**Crystals of space group I4/mmm that contain arsenic: calculated formation energy, lattice parameter c and product of resistivity and mean free path**

The table below lists the formation energy, lattice parameter c and product of resistivity and mean free path of 6 crystals of space group I4/mmm that contain arsenic, calculated with PBE in VASP.

| crystal | formation energy (eV/atom) | c (Å) | resistivity × mean free path (×10⁻¹⁶ Ω m²) |
|---|---|---|---|
| LaPd2As2 | -0.911 | 10.54 | 18.265 |
| BaPd2As2 | -0.761 | 10.71 | 15.754 |
| CaPd2As2 | -0.733 | 10.24 | 14.617 |
| SrPd2As2 | -0.766 | 10.36 | 14.353 |
| LaCo2As2 | -0.759 | 10.56 | 14.188 |
| TaAs2 | -0.234 | 8.61 | 7.618 |

The largest product of resistivity and mean free path in the table is that of LaPd2As2, at 18.265 ×10⁻¹⁶ Ω m², whereas TaAs2, at 7.618 ×10⁻¹⁶ Ω m², has the smallest. Crystals with a higher formation energy tend to have a smaller product of resistivity and mean free path. One departure from the trend involves BaPd2As2 and SrPd2As2: BaPd2As2 has the higher formation energy of the two (-0.761 eV/atom versus -0.766 eV/atom) but the larger product of resistivity and mean free path (15.754 ×10⁻¹⁶ Ω m² versus 14.353 ×10⁻¹⁶ Ω m²).